Using VASP and the r2SCAN method, we computed the surface energy, mean nearest-neighbour distance and density of states near the Fermi level for 16 films that contain gallium, and the table gathers them in one place.

```
crystal	crystal structure	film	surface energy (J/m²)	mean nearest-neighbour distance (Å)	DOS within 0.2 eV of the Fermi level (states/eV per atom)
GaRu3(100)	I4/mmm	5.6 Å	2.61	2.5907	1.46
Ti3Al2Ga(100)	C2/m	12.6 Å	2.27	2.7674	0.98
MgSc2Ga2(100)	P4/mbm	10.8 Å	1.56	2.7328	0.82
YGaPt(10-10)	P-62m	18.9 Å	1.56	2.7386	0.63
AlGaNi2(110)	Heusler	8.1 Å	1.52	2.4331	0.46
ZrGa2(010)	Cmmm	19.2 Å	1.26	2.7764	0.36
MgGaNi2(110)	Heusler	4.1 Å	1.19	2.4657	0.53
Ga2Cu(001)	P4/mmm	17.3 Å	1.11	2.5652	0.36
LiGa2Ir(110)	Heusler	8.5 Å	1.07	2.5517	0.38
YGa3(111)	Cu3Au type	12.2 Å	0.93	2.8930	0.33
GaAu(100)	Pnma	6.1 Å	0.87	2.6001	0.34
GaFe(110)	CsCl type	6.1 Å	0.87	2.5376	0.49
Ga2Au(111)	antifluorite	3.5 Å	0.61	2.5571	0.35
GaP(001)	rock salt	10.2 Å	0.41	2.4708	0.47
GaIn2Te2Se(11-20)	P3m1	6.3 Å	0.29	2.7619	0.18
Al2GaInTe3Se(010)	Immm	11.7 Å	0.23	2.8001	0.39
```

The density of states near the Fermi level and the surface energy are broadly linked, in that crystals with a higher density of states near the Fermi level mostly show a higher surface energy. The tendency does not hold everywhere. Compared with YGa3(111), Al2GaInTe3Se(010) has a higher density of states near the Fermi level (0.39 states/eV per atom against 0.33 states/eV per atom) but a lower surface energy (0.23 J/m² against 0.93 J/m²). No crystal here exceeds GaRu3(100) in density of states near the Fermi level, which reaches 1.46 states/eV per atom, and none falls below GaIn2Te2Se(11-20), at 0.18 states/eV per atom.